Distance to the site's neighbours and change in volume per atom of point defects in crystals that contain selenium

The table below lists distance to the site's neighbours and change in volume per atom for 7 point defects in crystals that contain selenium. All values were calculated with r2SCAN+D3(BJ)-ATM in the unnamed plane-wave code.

```
crystal,crystal structure,defect,mean distance to neighbours (Å),change in volume (%)
Zn6TeSe3S2,P2,"N-doped, cell of 24 atoms",1.9782,-5.29
SnSe2,CdI2 type,"P-doped, cell of 27 atoms",2.5656,-1.93
Hf2TeSe2S,P3m1,"P-doped, cell of 24 atoms",2.5301,-1.69
GaCdSbSe,R3m,25% Ag,2.6422,-1.41
Mo3Se4,R-3,6.25% Te,2.7361,1.09
Zn5Cd2Se2S5,R3m,"Cl-doped, cell of 42 atoms",2.6505,1.18
ZnCu2SiSe4,Pmn2_1,"Cd-doped, cell of 32 atoms",2.6296,1.51
```

Crystals with a larger change in volume per atom mostly have a larger distance to the site's neighbours as well. It is a tendency, not a strict rule. Against this, Cd-doped ZnCu2SiSe4 has a larger change in volume per atom than Mo3Se4 with 6.25% Te (1.51 % against 1.09 %). Its distance to the site's neighbours, 2.6296 Å, is smaller than that of Mo3Se4 with 6.25% Te, 2.7361 Å. Cd-doped ZnCu2SiSe4 has the largest change in volume per atom in the table, at 1.51 %. N-doped Zn6TeSe3S2 has the smallest, at -5.29 %.